This page collects the distance to the site's neighbours and change in volume per atom of 10 point defects in crystals that contain oxygen, as calculated with optB88-vdW in CP2K.

```
crystal    crystal structure                                                               defect  mean distance to neighbours (Å)  change in volume (%)
LuVO4                 I4_1/a                                                             12.5% Se                            2.274                 14.98
GeSnO4                  Cmmm                                           Bi-doped, cell of 24 atoms                            2.191                  7.14
LiInO                 P4/mmm                    12.5% Mg, −1.5% biaxial strain in the (001) plane                            2.041                  2.56
ReO3               ReO3 type                                                               25% Ta                            1.947                  2.55
RuO2                  rutile                                                              6.25% N                            1.918                  0.26
CaCdO2                P4/mmm  Ga-doped, +3.6% biaxial strain in the (001) plane, cell of 32 atoms                            2.149                 -0.57
Ga4SnO8                 C2/m                                           Al-doped, cell of 26 atoms                            1.791                 -1.06
BaTiO3                  P4mm                                                             12.5% Sr                            2.825                 -1.12
CeO2                fluorite                                           Zr-doped, cell of 24 atoms                            2.266                 -2.47
Ba2ZrHfO6             P4/mmm                                           Ni-doped, cell of 40 atoms                            1.999                 -2.71
```

The change in volume per atom ranges from -2.71 % for Ni-doped Ba2ZrHfO6 up to 14.98 % for LuVO4 with 12.5% Se. Across these crystals, the distance to the site's neighbours and the change in volume per atom do not appear to be related in any obvious way.